Below you'll find mean nearest-neighbour distance, density and minimum direct gap for 6 crystals that contain selenium. These are calculated values. I used GPAW 26.7.0 with PBEsol.

```
crystal    structure  mean nearest-neighbour distance (Å)  density (g/cm³)  minimum direct gap (eV)
MgAl2Se4       I-42m                                2.438             3.78                     2.07
K5LiSe3        P-62m                                2.912             2.36                     1.44
CaZnSe2         P3m1                                2.532             3.91                     1.35
Na2Pd3Se4       Fddd                                2.594             5.73                     0.56
Ge6TeSe5          Cm                                2.672             5.88                     0.33
MgGeSe3          R3c                                2.502             4.97                     0.28
```

The highest density in the table belongs to Ge6TeSe5 (5.88 g/cm³). The lowest belongs to K5LiSe3 (2.36 g/cm³). Crystals with a higher density mostly have a smaller minimum direct gap. It's a tendency, not a rule. MgAl2Se4 and K5LiSe3 go against this. MgAl2Se4 has the higher density of the two (3.78 g/cm³ against 2.36 g/cm³), but its minimum direct gap is larger: 2.07 eV against 1.44 eV.